**Sheets that contain antimony: band gap and mean nearest-neighbour distance**

Here we have 16 sheets that contain antimony, and for each one the band gap and mean nearest-neighbour distance were calculated with r2SCAN, using the unnamed plane-wave code.

```
crystal	band gap (eV)	mean nearest-neighbour distance (Å)
Sn3BiSb5Te12	0.82	3.061
Bi2Sb4Te9	0.95	3.036
Bi5SbTe8Se	1.06	3.030
Y2Sb4Te9	1.22	3.002
GeBiSbTe4	0.53	2.990
Ge3BiSb5Te12	0.91	2.979
ScBiSb2Te6	1.06	2.960
YSbTe2Se	1.39	2.940
Sb6Te4Se4S	0.86	2.900
Bi5SbSe9	0.97	2.871
ScBiSb2Se6	1.13	2.726
Bi2Sb2Te2SeS3	1.35	2.721
GaGe2SbS5	0.62	2.595
ScBiSb2S6	1.39	2.563
Sb2Se2O	0.00	2.500
MnSb2F12	2.89	1.910
```

As far as this table goes, the mean nearest-neighbour distance and the band gap have no clear connection. MnSb2F12 comes out with the largest band gap in the table, 2.89 eV, while Sb2Se2O has the smallest, 0.00 eV.